Mean nearest-neighbour distance, density and band gap of crystals that contain zinc

The table below collects the mean nearest-neighbour distance, density and band gap for 11 crystals that contain zinc, computed with PBEsol+U in Quantum ESPRESSO. As for the mean atomic mass, that's read straight off the formula rather than computed.

```
crystal             mean atomic mass (u)  mean nearest-neighbour distance (Å)  density (g/cm³)  band gap (eV)
SrLaNbZnO6 (F-43m)                 48.08                                 2.13            6.335            2.9
MgZnO2 (P-4m2)                     30.42                                 1.97            4.240            2.2
MgZnO2 (Pmm2)                      30.42                                 1.97            4.235            1.9
MgZn3O4 (Pmm2)                     35.56                                 1.97            4.974            1.5
ZnO (rock salt)                    40.69                                 2.14            6.933            1.2
MgZn2CdO4 (Amm2)                   41.43                                 1.99            5.096            0.9
K2ZnO2 (Immm)                      35.11                                 2.26            3.377            0.7
ZnHgS2 (P3m1)                      82.52                                 2.38            6.144            0.4
ZnCdO2 (Cmmm)                      52.45                                 2.02            5.964            0.2
ZnHg3Te4 (Amm2)                   147.19                                 2.74            7.389            0.0
HgZnTe2 (P3m1)                    130.29                                 2.69            6.887            0.0
```

Most of the time, the crystal with the larger mean nearest-neighbour distance is the one with the smaller band gap. Take SrLaNbZnO6 and MgZn3O4, though. The mean nearest-neighbour distance of SrLaNbZnO6 is larger, 2.13 Å to 1.97 Å, but its band gap, at 2.9 eV, is larger than the 1.5 eV of MgZn3O4. Look at MgZnO2 (P-4m2) and MgZn2CdO4. Their mean nearest-neighbour distance is nearly the same (1.97 Å, 1.99 Å), but the band gap is not: 2.2 eV for MgZnO2 (P-4m2), 0.9 eV for MgZn2CdO4. Split the table into the 8 crystals that contain oxygen and the others, and the mean band gap is 1.4 eV for the first group and 0.1 eV for the second.